# Crystals of the NiAs type and their lattice parameters a

The lattice parameters a shown here for 10 crystals of the NiAs type were obtained by calculation, with r2SCAN as the method and the unnamed code as the program. The mean atomic mass comes straight from the formula and is not an outcome of the calculations.

| crystal | a (Å) | mean atomic mass (u) |
|---|---|---|
| CaTe | 4.4539 | 83.8 |
| AlSn | 4.4290 | 72.8 |
| PtTe | 4.2465 | 161.3 |
| AlSb | 4.1354 | 74.4 |
| NbCu | 4.0112 | 78.2 |
| GePb | 3.9980 | 139.9 |
| InP | 3.8580 | 72.9 |
| ZnSe | 3.7799 | 72.2 |
| SiC | 2.8563 | 20.0 |
| VO | 2.6563 | 33.5 |

On the whole, crystals with a higher mean atomic mass also have a larger lattice parameter a, though the pattern is not without exceptions. GePb does not fit this tendency: its mean atomic mass is higher than that of AlSn (139.9 u against 72.8 u), yet its lattice parameter a is smaller (3.9980 Å against 4.4290 Å). The largest lattice parameter a in the table belongs to CaTe, at 4.4539 Å, and the smallest to VO, at 2.6563 Å.